The table below contains 13 elemental crystals. For each of them it gives the density, volume per atom and minimum direct gap, which were calculated with rev-vdW-DF2 using VASP 6.6.1.

```
crystal,structure,density (g/cm³),volume per atom (Å³),minimum direct gap (eV)
Ge,P4_32_12,5.65,21.36,0.2
Se,R-3,5.05,25.94,1.0
Se,P2_1/c,4.46,29.43,1.0
Si,P6_3/mmc,2.30,20.28,1.0
O,Cmcm,2.19,12.16,1.1
Se,C222_1,4.62,28.36,1.3
S,C222_1,2.21,24.09,1.9
S,P3_221,2.28,23.40,1.9
Si,diamond,2.30,20.29,2.6
O,P3_221,2.22,11.97,3.5
C,diamond,3.51,5.68,5.6
N,Pa-3,1.12,20.83,7.1
H,Cmmm,0.12,14.08,8.7
```

In most cases, a crystal whose minimum direct gap is larger has a density that is lower, although there are exceptions. C and O (Cmcm) go against this tendency. The minimum direct gap of C (5.6 eV) is larger than that of O (Cmcm) (1.1 eV), yet its density (3.51 g/cm³) is higher than the density of O (Cmcm) (2.19 g/cm³). Of all crystals in the table, H has the largest minimum direct gap (8.7 eV) and Ge the smallest (0.2 eV).